# Net spin moment per atom and degree of spin polarisation near the Fermi level for a set of crystals that contain oxygen

For 9 crystals that contain oxygen, the net spin moment per atom and degree of spin polarisation near the Fermi level were calculated with CP2K at the PBEsol level and are given in the table. The crystal structures had been relaxed with PBE before these calculations.

```
crystal	structure	net moment per atom (μB)	degree of spin polarisation (%)
BaSrMgReO6	F-43m	0.09	75
ZrTi2PbO6	R32	0.18	61
Sr2TiRuO6	I4/m	0.19	64
NbVO4	Cmmm	0.31	84
Y2MnAlO6	R-3	0.40	100
Sr2FeOsO6	P4/mmm	0.52	25
MgFeO2	P4/mmm	0.76	59
CaFeO2	P4/mmm	0.79	66
SrFeO2	P4/mmm	0.80	71
```

A clear trend of the degree of spin polarisation near the Fermi level with the net spin moment per atom is not found for these crystals.